The table below covers 19 point defects in crystals that contain vanadium and gives the maximum shift of a host atom and outward shift of the neighbours of each. SevenNet-l3i5 calculations in SevenNet supply every value.

```
crystal    crystal structure                                                                  defect  max. shift of a host atom (Å)  mean outward shift of neighbours (Å)
Ta3VO10                  P-4                              Ta vacancy (6-fold site), cell of 27 atoms                           0.83                                 0.199
VSiC2                   P3m1                              Si vacancy (site 2 of 2), cell of 31 atoms                           0.60                                 0.313
V2Mn2O7                 C2/m                               O vacancy (4-fold site), cell of 32 atoms                           0.55                                 0.228
VS2                        –                                      S vacancy, sheet, cell of 35 atoms                           0.30                                 0.282
TaVAl2O8                  Cm                              Al vacancy (site 1 of 2), cell of 35 atoms                           0.29                                 0.152
Hf2TiVO8                P2/m                      O vacancy (next to 2 Hf and 1 V), cell of 23 atoms                           0.18                                 0.161
V3Al                   Pm-3n                                             V vacancy, cell of 31 atoms                           0.17                                 0.036
V2AlO4              I4_1/amd                                      Al-on-V antisite, cell of 28 atoms                           0.17                                -0.139
Ti3VSi2C2               P3m1                              Ti vacancy (site 2 of 3), cell of 31 atoms                           0.15                                 0.064
TaNbVN3                 P3m1                                            Ta vacancy, cell of 23 atoms                           0.13                                 0.099
TiVCN                    R3m                                             N vacancy, cell of 27 atoms                           0.12                                 0.095
RbVBr3              P6_3/mmc                                            Rb vacancy, cell of 29 atoms                           0.12                                 0.040
VFeSb           half-Heusler                                            Sb vacancy, cell of 23 atoms                           0.08                                -0.083
NbVCN                   P3m1  Nb vacancy, −1.5% biaxial strain in the (0001) plane, cell of 35 atoms                           0.08                                 0.000
VCo2MoSi2              P-4m2                                      Co-on-V antisite, cell of 24 atoms                           0.07                                 0.005
VCoSi           half-Heusler                                      V-on-Co antisite, cell of 24 atoms                           0.06                                 0.056
TaVC                    P3m1                                             C vacancy, cell of 26 atoms                           0.03                                 0.005
Ta2VC3                 P-3m1                                      Ta-on-V antisite, cell of 24 atoms                           0.03                                 0.030
VC                 rock salt                                             V vacancy, cell of 31 atoms                           0.02                                 0.017
```

In most cases, a crystal whose maximum shift of a host atom is larger also has a larger outward shift of the neighbours. Compare the Al-on-V antisite in V2AlO4 with the V-on-Co antisite in VCoSi: the Al-on-V antisite in V2AlO4 has a larger maximum shift of a host atom (0.17 Å against 0.06 Å), and still its outward shift of the neighbours is smaller (-0.139 Å against 0.056 Å). The table's largest maximum shift of a host atom belongs to the Ta vacancy in Ta3VO10 (0.83 Å), its smallest to the V vacancy in VC (0.02 Å).